Gap between filled and empty levels and maximum atomic spin moment of point defects in crystals that contain oxygen

The gap between filled and empty levels and maximum atomic spin moment shown for the following 14 point defects in crystals that contain oxygen were obtained by calculation, with PBEsol0 as the method and VASP 6.6.1 as the code. All geometries had been relaxed with PBEsol prior to the calculations reported here.

| crystal | crystal structure | defect | gap between filled and empty levels (eV) | max. spin moment of an atom (μB) |
|---|---|---|---|---|
| LiBO2 | I-42d | Co-doped, cell of 32 atoms | 4.21 | 3.0 |
| ScInSi2O7 | C2 | N-doped, cell of 33 atoms | 3.42 | 0.6 |
| Sc2O3 | P-3m1 | N-doped, cell of 30 atoms | 3.11 | 0.5 |
| MgZn2O3 | P3m1 | Cu-doped, cell of 36 atoms | 2.98 | 0.8 |
| Mg3CdO4 | P4/mmm | Fe-doped, −2% biaxial strain in the (001) plane, cell of 32 atoms | 2.75 | 3.7 |
| BaSrMgTeO6 | F-43m | 8.33% N | 2.51 | 0.6 |
| TiSi2O6 | C2 | Nb-doped, cell of 36 atoms | 2.35 | 0.7 |
| Ti3SiO8 | P-4m2 | As-doped, cell of 24 atoms | 2.07 | 0.4 |
| ZrHfO4 | Pc | Cu-doped, cell of 24 atoms | 1.70 | 0.4 |
| HfTi3O8 | P2/m | 12.5% Cl | 0.68 | 0.5 |
| AlInCdO4 | R3m | N-doped, cell of 28 atoms | 0.00 | 0.5 |
| CaMgO2 | R-3m | Mg vacancy, cell of 27 atoms | 0.00 | 0.3 |
| ZrGeO4 | I4_1/a | Ga-doped, cell of 24 atoms | 0.00 | 0.1 |
| In2O3 | R-3c | Zn-doped, cell of 30 atoms | 0.00 | 0.2 |

The maximum atomic spin moment ranges from 0.1 μB for Ga-doped ZrGeO4 to 3.7 μB for Fe-doped Mg3CdO4. Crystals with a larger maximum atomic spin moment tend to have a larger gap between filled and empty levels as well.

Compare Nb-doped TiSi2O6 with N-doped Sc2O3: the maximum atomic spin moment is 0.7 μB for Nb-doped TiSi2O6 and 0.5 μB for N-doped Sc2O3, so Nb-doped TiSi2O6 has the larger maximum atomic spin moment. Its gap between filled and empty levels, however, is smaller, 2.35 eV against 3.11 eV. A further case is Fe-doped Mg3CdO4 compared with N-doped ScInSi2O7. Although Fe-doped Mg3CdO4 has the larger maximum atomic spin moment (3.7 μB versus 0.6 μB), its gap between filled and empty levels is smaller, at 2.75 eV versus 3.42 eV.